Ionisation energy and band gap for a set of films with (100) faces

We report here the ionisation energy and band gap of 11 films with (100) faces. Each value comes from a PBE calculation run in CP2K. Before these calculations, all structures were relaxed with r2SCAN.

| crystal | crystal structure | film | ionisation energy (eV) | band gap (eV) |
|---|---|---|---|---|
| BaClF(100) | P4/nmm | 8.7 Å | 6.301 | 5.1 |
| HfSiO4(100) | P-42_1m | 6.7 Å | 7.755 | 3.6 |
| HfO2(100) | C2/m | 12.6 Å | 5.634 | 3.5 |
| ZrO2(100) | P4_2/nmc | 9.0 Å | 5.241 | 3.1 |
| ZrTiO4(100) | Pmma | 9.7 Å | 6.514 | 2.2 |
| SnO2(100) | rutile | 4.8 Å | 8.128 | 1.8 |
| Hg3Te2Se(100) | I-4m2 | 4.5 Å | 5.013 | 1.0 |
| Al2BAsP2(100) | Imm2 | 7.3 Å | 5.528 | 1.0 |
| GaIn3Te4(100) | I-42m | 8.3 Å | 5.079 | 0.5 |
| KMgBi(100) | P4/nmm | 12.2 Å | 3.534 | 0.4 |
| GaInSb2(100) | Pmn2_1 | 6.7 Å | 4.658 | 0.3 |

There is a general tendency for the band gap to be larger in crystals whose ionisation energy is higher. An exception is found in SnO2(100) and BaClF(100). The ionisation energy is 8.128 eV for SnO2(100) and 6.301 eV for BaClF(100), so SnO2(100) has the higher ionisation energy, while its band gap, 1.8 eV, is smaller than that of BaClF(100), 5.1 eV. Among these crystals, BaClF(100) has the largest band gap (5.1 eV), while GaInSb2(100) has the smallest (0.3 eV).